Values of density of states near the Fermi level and c-axis product of resistivity and mean free path for crystals of three elements

The table lists the density of states near the Fermi level and c-axis product of resistivity and mean free path of 8 crystals of three elements, calculated with r2SCAN in the unnamed code.

| crystal | structure | DOS within 0.2 eV of the Fermi level (states/eV per atom) | c-axis product of resistivity and mean free path (×10⁻¹⁶ Ω m²) |
|---|---|---|---|
| TiTaNb2 | P4mm | 1.542 | 6.210 |
| TaNb2Mo3 | P4/mmm | 0.598 | 7.902 |
| LiAgGe | P6_3/mmc | 0.296 | 8.970 |
| Al3Ni2Ru | P-3m1 | 0.497 | 10.195 |
| LaAu2Ge2 | I4/mmm | 0.275 | 14.778 |
| Pt2SiGe | P4mm | 0.144 | 21.619 |
| ZrTiC2 | P4/mmm | 0.131 | 26.078 |
| In2SbN | R3m | 0.276 | 49.510 |

On the whole, the density of states near the Fermi level falls as the c-axis product of resistivity and mean free path rises, though not in every case. A counterexample is In2SbN, whose c-axis product of resistivity and mean free path of 49.510 ×10⁻¹⁶ Ω m² is larger than the 21.619 ×10⁻¹⁶ Ω m² of Pt2SiGe, while its density of states near the Fermi level, 0.276 states/eV per atom, is higher than the 0.144 states/eV per atom found for Pt2SiGe. At the extremes of density of states near the Fermi level stand TiTaNb2 with 1.542 states/eV per atom and ZrTiC2 with 0.131 states/eV per atom.